Calculated volume per atom, density and Fermi velocity of crystals that contain zinc

The volume per atom, density and Fermi velocity of 8 crystals that contain zinc have been calculated with rev-vdW-DF2, using VASP. The results are collected in the following table.

\begin{tabular}{lrrr}
\hline
crystal & volume per atom (Å³) & density (g/cm³) & mean Fermi velocity (×10⁵ m/s) \\
\hline
LaZn (CsCl type) & 26.0 & 6.5 & 4.156 \\
MnZnPBr (R3m) & 20.5 & 4.7 & 2.652 \\
ZnAu (CsCl type) & 15.8 & 13.8 & 14.597 \\
ZnNiPBr (R3m) & 17.0 & 5.7 & 3.783 \\
ZnTe2C (R3m) & 22.1 & 6.3 & 4.716 \\
ZnCdSe2 (P4mm) & 25.5 & 5.5 & 4.437 \\
ZnFePBr (R3m) & 17.5 & 5.5 & 2.132 \\
ZnSnTe2 (P4mm) & 30.7 & 5.9 & 5.909 \\
\hline
\end{tabular}

The density ranges from 4.7 g/cm³ for MnZnPBr to 13.8 g/cm³ for ZnAu. A tendency is seen for the density to rise with the Fermi velocity: a higher Fermi velocity mostly goes with a higher density. This tendency is not followed by ZnSnTe2 and LaZn. Although ZnSnTe2 has the higher Fermi velocity (5.909 ×10⁵ m/s, compared with 4.156 ×10⁵ m/s for LaZn), its density of 5.9 g/cm³ is lower than the 6.5 g/cm³ of LaZn.